Crystals of three elements: minimum direct gaps

This table gives calculated values of minimum direct gaps for 10 crystals of three elements. The calculations were done with PW91 in FLEUR. A separate method, PBEsol, was used to relax the crystal structures before these calculations were run. The mean atomic mass is included for comparison. It follows from the formula rather than from the calculations.

```
crystal	structure	mean atomic mass (u)	minimum direct gap (eV)
Rb2SnBr6	Fm-3m	85.5	1.2
Ba2SeS	P4/mmm	96.4	2.0
RbNbO3	Amm2	45.3	3.0
YNbO4	P2/c	41.0	3.8
ZnSnP2	I-42d	61.5	0.8
AlBAs2	P-4m2	46.9	0.7
CdPbS2	P3m1	95.9	1.9
Sc2AlN3	P-3m1	26.5	1.8
Na3Li3P2	Pmmm	19.0	0.7
SrZn2As2	P-3m1	73.6	0.3
```

Sorting the table by mean atomic mass does not put the minimum direct gap into any recognisable order. Of the crystals in the table, YNbO4 has the largest minimum direct gap, at 3.8 eV, and SrZn2As2 has the smallest, at 0.3 eV.